Results for point defects in crystals that contain tungsten: gap between filled and empty levels and defect formation energy

The table below gives the gap between filled and empty levels and defect formation energy of 8 point defects in crystals that contain tungsten, as calculated with PBE+D3(BJ) in GPAW 26.7.0.

| crystal | crystal structure | defect | gap between filled and empty levels (eV) | defect formation energy (eV) |
|---|---|---|---|---|
| W3MoSe8 | P-6m2 | Se-on-W antisite (site 1 of 2), cell of 36 atoms | 0.00 | 4.7 |
| WMo3Se4S4 | P3m1 | Mo vacancy (next to 6 Se), cell of 35 atoms | 0.00 | 5.3 |
| WMoSeS3 | P3m1 | W vacancy, cell of 23 atoms | 0.00 | 6.4 |
| WTeS | P-6m2 | S vacancy, cell of 23 atoms | 0.00 | 4.1 |
| WMoSe2S2 | P3m1 | Se vacancy (site 4 of 4), cell of 35 atoms | 0.03 | 2.9 |
| WMoS4 | R3m | S vacancy (site 2 of 4), cell of 23 atoms | 0.09 | 3.3 |
| CrWSe2S2 | P3m1 | Cr-on-W antisite, cell of 24 atoms | 0.10 | 0.4 |
| W4MoSe5S5 | Cm | S-on-Se antisite (site 4 of 5), cell of 30 atoms | 0.86 | -0.6 |

The gap between filled and empty levels and the defect formation energy broadly run in opposite directions: the crystals with a larger gap between filled and empty levels mostly have a lower defect formation energy. This does not hold for the S vacancy in WMoS4 and the Se vacancy in WMoSe2S2. The gap between filled and empty levels of the S vacancy in WMoS4 is larger (0.09 eV against 0.03 eV), but its defect formation energy is higher, at 3.3 eV against 2.9 eV.

The defect energies are for neutral defects, with atoms exchanged with the pure elements.